## Calculated values: band gaps of crystals that contain oxygen

Below are 8 crystals that contain oxygen with their band gaps. The values come from calculations with HSE06@PBE, run in GPAW. All calculations start from structures relaxed with r2SCAN. The mean atomic mass is fixed by the formula. It is not an output of the calculations.

\begin{tabular}{lrr}
\hline
crystal & band gap (eV) & mean atomic mass (u) \\
\hline
Ta3NbO10 (Pmm2) & 3.68 & 57 \\
BaSr3Zr2O8 (Amm2) & 5.11 & 51 \\
GaInO3 (R3m) & 1.88 & 47 \\
In2Ge2O7 (Fd-3m) & 3.03 & 44 \\
Ca2LaRuO6 (R-3) & 2.38 & 42 \\
NaSbO3 (R-3) & 4.68 & 39 \\
BaMgS2O7 (Ama2) & 2.14 & 31 \\
NaCaBO3 (C2/c) & 5.06 & 20 \\
\hline
\end{tabular}

Knowing the band gap of a crystal here says little about its mean atomic mass. BaSr3Zr2O8 and NaCaBO3 have nearly the same band gap, 5.11 eV and 5.06 eV. Their mean atomic mass differs clearly, 51 u against 20 u. Of these crystals, BaSr3Zr2O8 has the largest band gap, at 5.11 eV. GaInO3 has the smallest band gap, at 1.88 eV.